Each row holds one of 12 oxygen vacancies. The columns give the maximum shift of a host atom and defect formation energy, calculated with MACE-MPA-0 in MACE 0.3.16.

| crystal | crystal structure | defect | max. shift of a host atom (Å) | defect formation energy (eV) |
|---|---|---|---|---|
| ZrHfSi2O8 | I-4 | O vacancy (site 1 of 2), cell of 23 atoms | 0.13 | 5.8 |
| YScTa2O8 | P2 | O vacancy (next to 1 Sc, 1 Ta and 1 Y), cell of 23 atoms | 0.14 | 6.6 |
| Ta3NbO10 | Pm | O vacancy (site 3 of 10), cell of 27 atoms | 0.18 | 5.4 |
| La3YO6 | P3m1 | O vacancy (site 3 of 6), cell of 29 atoms | 0.19 | 5.7 |
| HfTiO4 | P2_12_12 | O vacancy (next to 2 Hf and 1 Ti), cell of 23 atoms | 0.21 | 5.6 |
| KCaCO3F | P-6m2 | O vacancy, cell of 27 atoms | 0.27 | 4.4 |
| La2LuScO6 | Pm | O vacancy (site 4 of 6), cell of 29 atoms | 0.28 | 5.3 |
| Mg4SiGeO8 | P3m1 | O vacancy (site 4 of 4), cell of 27 atoms | 0.31 | 4.5 |
| Mg2Zn5O7 | R3m | O vacancy (site 1 of 7), cell of 41 atoms | 0.31 | 5.9 |
| Ba2ZrTiO6 | P4mm | O vacancy (next to 1 Ti), cell of 29 atoms | 0.45 | 5.0 |
| TiSnPb2O6 | I4mm | O vacancy (site 2 of 3), cell of 29 atoms | 0.71 | 3.2 |
| Ru3PbO8 | Cmmm | O vacancy (next to 1 O, 1 Pb and 2 Ru), cell of 23 atoms | 0.73 | 1.9 |

The O vacancy in Ru3PbO8 has the largest maximum shift of a host atom, with 0.73 Å. The O vacancy in ZrHfSi2O8 has the smallest, with 0.13 Å. The maximum shift of a host atom and the defect formation energy tend to move in opposite directions. Where the maximum shift of a host atom is larger, the defect formation energy is mostly lower. The O vacancy in Mg2Zn5O7 and the O vacancy in Ta3NbO10 form an exception. The maximum shift of a host atom of the O vacancy in Mg2Zn5O7 is 0.31 Å, against 0.18 Å for the O vacancy in Ta3NbO10. The defect formation energy of the O vacancy in Mg2Zn5O7 is 5.9 eV, which is higher than the 5.4 eV of the O vacancy in Ta3NbO10.

Defect energies are given for neutral defects. The reference for exchanged atoms is the pure elements.